A table of band gaps for crystals that contain sodium

The values in the following table, the band gaps of 7 crystals that contain sodium, were obtained from B3LYP calculations in VASP 6.6.1. The calculations use crystal structures that had already been relaxed with another method, PBEsol. The mean atomic mass in the table is not a result of the calculations but follows directly from the formula.

| crystal | mean atomic mass (u) | band gap (eV) |
|---|---|---|
| NaLiN2O6 (R-3) | 15 | 5.3 |
| NaNO3 (R-3c) | 17 | 5.3 |
| Na2O (antifluorite) | 21 | 3.9 |
| Na2GeTeO6 (R3) | 34 | 4.9 |
| NaLi5Sb2 (P3m1) | 38 | 1.9 |
| NaBrF (I4/mmm) | 41 | 2.5 |
| Na2HgO2 (I4/mmm) | 56 | 3.4 |

The mean atomic mass and the band gap largely run against each other: a higher mean atomic mass usually comes with a smaller band gap. Not every pair fits, however. Compared with NaLi5Sb2, Na2HgO2 has the higher mean atomic mass, 56 u against 38 u, and still its band gap of 3.4 eV is larger than the 1.9 eV of NaLi5Sb2.